For 7 crystals of three elements we collect here the band gaps, obtained from calculations with HSE06@PBE in GPAW. Before these calculations, all structures were relaxed with r2SCAN. It should be kept in mind that the mean atomic mass follows from the formula alone and is not a computed result.

```
crystal   structure  band gap (eV)  mean atomic mass (u)
Mg3HgF8        P2/m            4.8                  35.5
Li6BiSb      P4/mmm            0.8                  46.5
Si3SnO8       P-4m2            5.5                  27.6
Zn3SeS2       I-4m2            2.8                  56.5
YNbO4        P2_1/c            4.1                  41.0
Zn2As2O7       C2/m            4.1                  35.7
Sr2SnS4        Ama2            3.6                  60.3
```

The band gap spans a range from 0.8 eV for Li6BiSb to 5.5 eV for Si3SnO8. As a rule, crystals with a larger band gap tend to have a lower mean atomic mass, though the tendency is not strict. One exception is Sr2SnS4: its band gap of 3.6 eV is larger than that of Li6BiSb (0.8 eV), but its mean atomic mass, 60.3 u, is higher than the 46.5 u of Li6BiSb. Averaged over the 3 crystals that contain oxygen, the band gap is 4.6 eV, compared with 3.0 eV for the remaining ones.